## Computed density and volume per atom of crystals that contain lanthanum

Below are PET-OMAD-S values of density and volume per atom for 8 crystals that contain lanthanum, obtained with UPET. Mean atomic masses are taken from the formulas rather than computed.

| crystal | structure | density (g/cm³) | mean atomic mass (u) | volume per atom (Å³) |
|---|---|---|---|---|
| La2Pt2O7 | Fd-3m | 8.8 | 70.9 | 13.4 |
| La4TeS3 | Pm-3m | 6.0 | 97.4 | 27.0 |
| LaNi2Si3 | P6/mmm | 6.4 | 56.8 | 14.6 |
| CsK2La3S6 | C2/m | 3.9 | 68.3 | 29.4 |
| NaLaS2 | R-3m | 3.8 | 56.5 | 25.0 |
| LiLaSnP2 | Pmmm | 5.3 | 65.3 | 20.5 |
| LaIn2BO6 | R32 | 6.2 | 47.5 | 12.8 |
| LaIr2Si2 | I4/mmm | 11.2 | 115.9 | 17.3 |

A higher density tends to go with a smaller volume per atom. The trend does not hold for LaIr2Si2 and LaIn2BO6: with a higher density (11.2 g/cm³ against 6.2 g/cm³), LaIr2Si2 has a larger volume per atom (17.3 Å³ against 12.8 Å³).

The higher density of LaIr2Si2 relative to LaIn2BO6, despite more volume per atom, follows from its heavier atoms: a mean atomic mass of 115.9 u against 47.5 u. The 3 crystals that contain sulfur have a mean volume per atom of 27.1 Å³, against 15.7 Å³ for the rest.